Formation energy and mean nearest-neighbour distance of crystals that contain barium

For 11 crystals that contain barium, the formation energy and mean nearest-neighbour distance were calculated with PET-OMat-S using UPET 0.3.1. The values are given below.

| crystal | formation energy (eV/atom) | mean nearest-neighbour distance (Å) |
|---|---|---|
| Ba4Se3S (Pm-3m) | -2.05 | 3.3166 |
| KBa2PCl2 (P-6m2) | -1.77 | 3.2159 |
| BaPbS2 (P2_1/c) | -1.33 | 2.8813 |
| Ba4SnPb3S8 (P1) | -1.32 | 2.8408 |
| Ba2SnPbS4 (P2_1) | -1.31 | 2.8041 |
| Ba3Sr3Pb2S2 (P-4m2) | -1.02 | 3.1663 |
| Ba2AlAsSe6 (P4/mmm) | -0.87 | 2.7683 |
| BaLiGaP2 (I-4m2) | -0.81 | 2.6690 |
| BaZn2P2 (I4/mmm) | -0.67 | 2.6776 |
| BaGa2H2 (P-3m1) | -0.43 | 1.9111 |
| Ba3LiN (P6_3/mmc) | -0.26 | 3.0247 |

Mean nearest-neighbour distance and formation energy run roughly against each other: the crystals with a larger mean nearest-neighbour distance mostly have a lower formation energy. A counterexample is given by Ba3LiN and Ba2AlAsSe6. Although Ba3LiN has the larger mean nearest-neighbour distance (3.0247 Å against 2.7683 Å), a higher formation energy is obtained for it (-0.26 eV/atom against -0.87 eV/atom). This is also observed for Ba3Sr3Pb2S2 and BaPbS2. Here, Ba3Sr3Pb2S2 is found to have the larger mean nearest-neighbour distance of the two (3.1663 Å, against 2.8813 Å for BaPbS2), but a formation energy of -1.02 eV/atom, which is higher than the -1.33 eV/atom of BaPbS2.